**Density, minimum optical phonon frequency, elastic constant C12 and volume per atom computed for a set of crystals that contain nitrogen**

Below are the density, minimum optical phonon frequency, elastic constant C12 and volume per atom of 11 crystals that contain nitrogen. They were calculated with UPET 0.3.1, using PET-OMAD-S.

```
crystal	density (g/cm³)	min. optical phonon at Γ (cm⁻¹)	C12 (GPa)	volume per atom (Å³)
Ti3Sn3N8 (P-6)	4.8	-331.33	115.0	15.08
Nb2MoCN2 (P3m1)	8.5	83.65	192.6	10.52
ZrMo3C2N2 (P-3m1)	8.4	104.33	175.7	10.67
ScAl2GaN4 (P3m1)	4.0	53.98	121.6	11.59
AlSn2N (P6_3/mmc)	6.4	27.01	51.1	18.16
TaW2Mo3N6 (P3m1)	10.8	35.72	183.3	11.78
ScVNO (R3m)	5.4	244.17	129.3	9.68
V2WN3 (P-62c)	10.1	195.54	172.7	8.96
Zr3Ge3N8 (R-3m)	6.1	-25.61	128.9	11.82
BSbN2 (P3m1)	6.3	168.22	168.1	10.62
Sc2AlN3 (I4/mmm)	4.3	145.60	62.0	10.33
```

Crystals with a higher elastic constant C12 mostly had a higher density as well. Against this tendency, the density of ScAl2GaN4 (4.0 g/cm³) was lower than that of AlSn2N (6.4 g/cm³), even though its elastic constant C12 was higher (121.6 GPa against 51.1 GPa).

Negative entries among the phonon frequencies in the table represented imaginary frequencies. They were interpreted to mean that the crystal was not stable in the structure used for the calculation. Calculations of this kind did not show whether all of these crystals can be made, and some exist only on paper.